Values: density of states near the Fermi level and lattice parameter a of 10 crystals of space group P-6m2 that contain sulfur, obtained from PBE+D3(BJ) calculations run in GPAW 26.7.0.

```
crystal,DOS within 0.2 eV of the Fermi level (states/eV per atom),a (Å)
VCrS4,0.4,3.0745
TaSnSe2S2,0.4,3.4998
PtMoTe2S2,0.6,3.4742
ScNbS4,0.6,3.5162
WSnSe2S2,0.3,3.3053
ReMoS4,0.6,3.1362
VSbS4,0.5,3.3466
TiTaSe2S2,0.5,3.3620
NbAsS4,0.7,3.3026
TaMoSe2S2,0.5,3.2894
```

No clear link between lattice parameter a and density of states near the Fermi level appears in these values.